Calculations with PBEsol, run in the unnamed plane-wave code, supplied the electron affinity, mean nearest-neighbour distance, minimum direct gap and surface energy of the 10 films with (11-20) faces that contain oxygen collected in the table below.

| crystal | crystal structure | film | electron affinity (eV) | mean nearest-neighbour distance (Å) | minimum direct gap (eV) | surface energy (J/m²) |
|---|---|---|---|---|---|---|
| CuScO2(11-20) | P6_3/mmc | 6.4 Å | 2.1 | 1.85 | 2.308 | 1.05 |
| NaNbO3(11-20) | R3c | 5.5 Å | 2.5 | 1.97 | 3.408 | 0.76 |
| ScGaO3(11-20) | R3c | 7.7 Å | 3.9 | 1.90 | 2.872 | 1.37 |
| MgGaInO4(11-20) | R3m | 5.0 Å | 4.2 | 1.94 | 1.635 | 1.26 |
| ZnSiO3(11-20) | R-3 | 9.5 Å | 4.2 | 1.77 | 2.991 | 1.28 |
| SnPb3O6(11-20) | R-3 | 8.9 Å | 4.6 | 2.11 | 0.919 | 0.81 |
| AlInCO(11-20) | P3m1 | 8.7 Å | 4.7 | 1.91 | 0.321 | 0.35 |
| Y2ZnNiO6(11-20) | R-3 | 10.9 Å | 5.7 | 1.94 | 0.489 | 1.22 |
| MgPbO3(11-20) | R3c | 5.4 Å | 5.9 | 2.06 | 0.909 | 1.16 |
| SrBi2O6(11-20) | P-31m | 11.1 Å | 6.1 | 2.12 | 0.874 | 1.00 |

The electron affinity and the minimum direct gap tend to pull in opposite directions: where the electron affinity is larger, the minimum direct gap is usually smaller. Not every crystal follows suit. Although ZnSiO3(11-20) exceeds CuScO2(11-20) in electron affinity, with 4.2 eV against 2.1 eV, its minimum direct gap of 2.991 eV is larger than that of CuScO2(11-20), which is 2.308 eV. Also at odds with the trend are MgPbO3(11-20) and AlInCO(11-20). The electron affinity of MgPbO3(11-20) is larger (5.9 eV against 4.7 eV for AlInCO(11-20)), and yet AlInCO(11-20) shows a minimum direct gap of 0.321 eV while that of MgPbO3(11-20) is 0.909 eV, so it is MgPbO3(11-20) whose minimum direct gap is larger. The minimum direct gap spans a range from 0.321 eV for AlInCO(11-20) up to 3.408 eV for NaNbO3(11-20).